Computed change in volume per atom and distance to the site's neighbours, point defects in crystals that contain selenium

The table lists the change in volume per atom and distance to the site's neighbours of 9 point defects in crystals that contain selenium, calculated with LDA in CP2K 2026.2.

```
crystal,crystal structure,defect,change in volume (%),mean distance to neighbours (Å)
MoSeS,P3m1,"Sb-doped, cell of 36 atoms",1.86,2.6997
Zn2TeSe,R3m,"Bi-doped, cell of 28 atoms",1.83,2.6101
ZrSe2,CdI2 type,"In-doped, cell of 27 atoms",0.76,2.7382
Se,P3_121,"Bi-doped, −2.25% biaxial strain in the (0001) plane, cell of 27 atoms",0.34,2.7324
Ga3InTeSe3,P3m1,"Sn-doped, cell of 32 atoms",0.02,2.7269
Bi2Sb2Te5Se,P-1,"Pb-doped, cell of 30 atoms",-1.00,3.0954
Ge2SnTe2Se,P3m1,"As-doped, cell of 24 atoms",-1.58,2.7524
MoSe2,P6_3/mmc,"25% P, −3% biaxial strain in the (0001) plane",-3.85,2.4056
Zn3SeS2,P3m1,25% N,-4.50,2.2544
```

At 1.86 %, the change in volume per atom of Sb-doped MoSeS is the largest in the table. At −4.50 %, that of Zn3SeS2 with 25% N is the smallest. The table shows no clear relation between change in volume per atom and distance to the site's neighbours.